**Table of shear modulus, longitudinal speed of sound and transverse speed of sound for crystals of three elements**

Each of the 11 crystals of three elements in this table has its shear modulus, longitudinal speed of sound and transverse speed of sound given, calculated with MACE-MPA-0 in MACE 0.3.16.

| crystal | structure | shear modulus (GPa) | longitudinal speed of sound (km/s) | transverse speed of sound (km/s) |
|---|---|---|---|---|
| Hf5NbC6 | C2/m | 202.5 | 6.89 | 4.134 |
| Co3IrSi4 | R3 | 115.3 | 6.82 | 3.639 |
| VNi3Si4 | Pm | 59.1 | 6.28 | 3.241 |
| ZrGeO4 | Pmc2_1 | 50.2 | 5.85 | 3.101 |
| SrCdO2 | P4/mmm | 57.1 | 5.31 | 3.038 |
| Sc2CoSn | P4/mmm | 37.0 | 4.76 | 2.517 |
| CoNiPt2 | Pmm2 | 82.0 | 4.69 | 2.300 |
| Al2In3As5 | Imm2 | 25.4 | 4.47 | 2.308 |
| NiCu2Sn | Cmcm | 43.6 | 4.46 | 2.186 |
| CePdSn | half-Heusler | 31.7 | 3.90 | 2.015 |
| NaAuO | Cmme | 5.3 | 2.46 | 0.890 |

The shear modulus ranges from 5.3 GPa for NaAuO up to 202.5 GPa for Hf5NbC6. Crystals with a higher longitudinal speed of sound mostly have a higher shear modulus too.

ZrGeO4 and CoNiPt2 go against this. ZrGeO4 has the higher longitudinal speed of sound, 5.85 km/s to 4.69 km/s, while its shear modulus of 50.2 GPa is lower than the 82.0 GPa of CoNiPt2. Hf5NbC6 (longitudinal speed of sound 6.89 km/s) and Co3IrSi4 (longitudinal speed of sound 6.82 km/s) are nearly level in longitudinal speed of sound. In shear modulus they differ clearly, 202.5 GPa against 115.3 GPa.